This table contains the density and lattice parameter a of 7 crystals of space group Fmmm that contain molybdenum. All values were obtained from calculations with MACE-MPA-0 in MACE 0.3.16.

```
crystal,density (g/cm³),a (Å)
W2Mo,16.1,3.1690
WMo2,13.2,3.1618
VMo2Si6,5.7,4.5127
TaMo2,12.5,3.2119
Ta3Mo2,14.2,3.2384
W5Mo2,16.6,3.1706
TiMo2,8.4,3.1578
```

The lattice parameter a ranges from 3.1578 Å for TiMo2 to 4.5127 Å for VMo2Si6. Within this table, the density and the lattice parameter a show no clear relation to each other.